# Band gap and formation energy for a set of crystals that contain zinc

The table below lists the band gap and formation energy of 13 crystals that contain zinc. All values were calculated with PBE in VASP.

| crystal | structure | band gap (eV) | formation energy (eV/atom) |
|---|---|---|---|
| ZnGeSbP | Pmm2 | 0.00 | -0.039 |
| Zn4TeSeS2 | R3m | 0.24 | -0.645 |
| Zn3TlPt3Sn | Amm2 | 0.00 | -0.189 |
| MgZn4CdO6 | R3 | 0.88 | -1.560 |
| ZnGeN2 | R3m | 0.00 | -0.007 |
| Mg3Zn3Hg2Se4S4 | P1 | 1.10 | -0.804 |
| K2ZrZnO4 | F-43m | 1.82 | -2.007 |
| Mg3ZnO4 | P-3m1 | 2.33 | -2.364 |
| ZnHgF4 | I4_1/amd | 1.57 | -1.738 |
| MgZn | CsCl type | 0.00 | -0.075 |
| Ca3ZnCu2O6 | P2/m | 0.00 | -1.861 |
| Zn2AgAuPd2 | P-6m2 | 0.00 | -0.267 |
| Zn7CdS8 | P3m1 | 1.87 | -0.772 |

Crystals with a larger band gap mostly have a lower formation energy, though this is a tendency and not a strict rule. Compare Zn7CdS8 with Ca3ZnCu2O6. Although Zn7CdS8 has the larger band gap (1.87 eV versus 0.00 eV), its formation energy of -0.772 eV/atom is higher than the -1.861 eV/atom of Ca3ZnCu2O6.